For this exercise we computed the density of states near the Fermi level and defect formation energy of 10 oxygen interstitials in crystals that contain aluminium with PBEsol, using Quantum ESPRESSO 7.5, and collected the results in the following table.

```
crystal,crystal structure,defect,DOS within 0.4 eV of the Fermi level (states/eV per atom),defect formation energy (eV)
Ti3Al8Mo,Imm2,"O interstitial, cell of 25 atoms",0.576,-2.528
Al6Fe,Cmcm,"O interstitial, cell of 29 atoms",0.358,-2.235
Ti3AlC,Pm-3m,"O interstitial, cell of 41 atoms",0.627,-4.215
Al2Pt,antifluorite,"O interstitial, cell of 25 atoms",0.356,-1.460
Ti2Al5,R-3m,"O interstitial, cell of 29 atoms",0.649,-5.703
Al3Pt2,P-3m1,"O interstitial, cell of 31 atoms",0.208,-1.150
AlGa2PN2,P3m1,"O interstitial, cell of 37 atoms",0.094,-1.408
TiAl2,Cmmm,"O interstitial, cell of 37 atoms",0.485,-2.808
Al3Pd2,P-3m1,"O interstitial, cell of 31 atoms",0.235,-1.844
Al,hcp,"O interstitial, cell of 37 atoms",0.402,-3.429
```

Crystals with a higher defect formation energy tend to have a lower density of states near the Fermi level. Contrary to this tendency, the O interstitial in Ti3Al8Mo has a higher defect formation energy than the O interstitial in Al (-2.528 eV against -3.429 eV), while its density of states near the Fermi level is higher (0.576 states/eV per atom against 0.402 states/eV per atom).

The defects are taken to be neutral, with energies given for atoms exchanged with the pure elements.